# Calculated minimum direct gaps for crystals of space group R3m

We ran PBE calculations in ABINIT on 10 crystals of space group R3m, and the table shows the resulting minimum direct gaps. The geometries were taken from an earlier relaxation with PBEsol. Note on the columns: the mean atomic mass follows from the formula alone and does not depend on the calculations.

| crystal | minimum direct gap (eV) | mean atomic mass (u) |
|---|---|---|
| AlBAs2 | 0.5 | 46.91 |
| In2O3 | 1.0 | 55.53 |
| AlBP2 | 1.5 | 24.93 |
| Al2AsP | 2.2 | 39.96 |
| ZnS | 2.3 | 48.72 |
| ScZnGaO4 | 2.5 | 34.87 |
| SiC | 3.3 | 20.05 |
| MgSc2O4 | 3.4 | 25.46 |
| AlGaB2N4 | 3.7 | 21.79 |
| AlBN2 | 4.0 | 16.45 |

Sorting the table by mean atomic mass shows the minimum direct gap mostly falling, so crystals with a higher mean atomic mass usually have a smaller minimum direct gap. One exception to this is ZnS, which has a higher mean atomic mass than AlBP2 (48.72 u against 24.93 u), yet its minimum direct gap of 2.3 eV is larger than the 1.5 eV of AlBP2. Of all the crystals in the table, AlBN2 has the largest minimum direct gap at 4.0 eV, while AlBAs2 has the smallest at 0.5 eV. A clean trend appears in the series AlBN2 4.0 eV, AlBP2 1.5 eV, AlBAs2 0.5 eV: as one element is exchanged for the next one down its group, the minimum direct gap goes down at each step.